## Formation energy, mean nearest-neighbour distance, band gap and density for a set of crystals of four elements

Below are formation energy, mean nearest-neighbour distance, band gap and density of 8 crystals of four elements. They come from r2SCAN+rVV10 calculations run in the unnamed code.

```
crystal      structure  formation energy (eV/atom)  mean nearest-neighbour distance (Å)  band gap (eV)  density (g/cm³)
HfNbW2N4          P3m1                     −0.8231                                 2.16           0.00             13.7
TiTaNb2C4         P2/m                     −0.8374                                 2.21           0.00              8.8
Ta2Mo2Te7Se         Pm                     −0.3955                                 2.72           0.00              8.2
InAg4Sn2Sb      I4/mmm                      0.2116                                 2.83           0.00              8.1
Ta2NiP3F3           Cm                     −1.2550                                 2.14           0.24              6.5
Ta2CuP3F3           Cm                     −1.1932                                 2.14           0.00              6.5
Co2PtRuSi8        Pmmm                     −0.4039                                 2.32           0.00              6.4
Ti2CrSe2S4        P3m1                     −1.2437                                 2.43           0.00              4.1
```

Where the mean nearest-neighbour distance is larger, the formation energy is usually higher too. The tendency does not hold for Ti2CrSe2S4 and HfNbW2N4. Ti2CrSe2S4 has a larger mean nearest-neighbour distance (2.43 Å vs. 2.16 Å). Its formation energy is nonetheless lower (−1.2437 eV/atom vs. −0.8231 eV/atom).